## Survey of point defects in crystals that contain palladium: outward shift of the neighbours and maximum shift of a host atom

The table lists the outward shift of the neighbours and maximum shift of a host atom of 10 point defects in crystals that contain palladium, all calculated with EAM in LAMMPS.

```json
[
  {"crystal": "FeNiPd2", "crystal structure": "P2/m", "defect": "Ni-on-Pd antisite (next to 4 Fe, 2 Ni and 6 Pd), cell of 32 atoms", "mean outward shift of neighbours (Å)": -0.033, "max. shift of a host atom (Å)": 0.042},
  {"crystal": "Ag6AuPd", "crystal structure": "P4/mmm", "defect": "Ag-on-Au antisite, cell of 32 atoms", "mean outward shift of neighbours (Å)": 0.013, "max. shift of a host atom (Å)": 0.014},
  {"crystal": "FeCoPd", "crystal structure": "Imm2", "defect": "Pd-on-Co antisite, cell of 27 atoms", "mean outward shift of neighbours (Å)": 0.026, "max. shift of a host atom (Å)": 0.032},
  {"crystal": "Au2Pd", "crystal structure": "I4/mmm", "defect": "Pd vacancy, cell of 26 atoms", "mean outward shift of neighbours (Å)": -0.020, "max. shift of a host atom (Å)": 0.031},
  {"crystal": "Fe6PdPt", "crystal structure": "P4/mmm", "defect": "Pt-on-Pd antisite, cell of 32 atoms", "mean outward shift of neighbours (Å)": -0.021, "max. shift of a host atom (Å)": 0.024},
  {"crystal": "FeNi4Pd2Pt", "crystal structure": "P4mm", "defect": "Ni vacancy (next to 4 Ni, 4 Pd and 4 Pt), cell of 31 atoms", "mean outward shift of neighbours (Å)": -0.027, "max. shift of a host atom (Å)": 0.047},
  {"crystal": "PdPt2", "crystal structure": "I4/mmm", "defect": "Pt vacancy, cell of 26 atoms", "mean outward shift of neighbours (Å)": -0.038, "max. shift of a host atom (Å)": 0.049},
  {"crystal": "PdPt", "crystal structure": "P4/mmm", "defect": "Pt vacancy, cell of 31 atoms", "mean outward shift of neighbours (Å)": -0.051, "max. shift of a host atom (Å)": 0.081},
  {"crystal": "AuPd", "crystal structure": "R-3m", "defect": "Pd vacancy, −0.5% biaxial strain in the (0001) plane, cell of 31 atoms", "mean outward shift of neighbours (Å)": -0.031, "max. shift of a host atom (Å)": 0.037},
  {"crystal": "Pd", "crystal structure": "P6_3/mmc", "defect": "Pd vacancy (site 1 of 2), cell of 35 atoms", "mean outward shift of neighbours (Å)": -0.025, "max. shift of a host atom (Å)": 0.031}
]
```

The Pt vacancy in PdPt has the largest maximum shift of a host atom in the table, 0.081 Å, and the Ag-on-Au antisite in Ag6AuPd has the smallest, at 0.014 Å. In general, the maximum shift of a host atom is smaller where the outward shift of the neighbours is larger, though not in every case. Compare the Pd-on-Co antisite in FeCoPd with the Pt-on-Pd antisite in Fe6PdPt: a larger outward shift of the neighbours for the Pd-on-Co antisite in FeCoPd (0.026 Å against -0.021 Å) comes with a larger maximum shift of a host atom (0.032 Å against 0.024 Å). A mean maximum shift of a host atom of 0.050 Å holds for the 4 crystals that contain platinum, against 0.031 Å for the rest.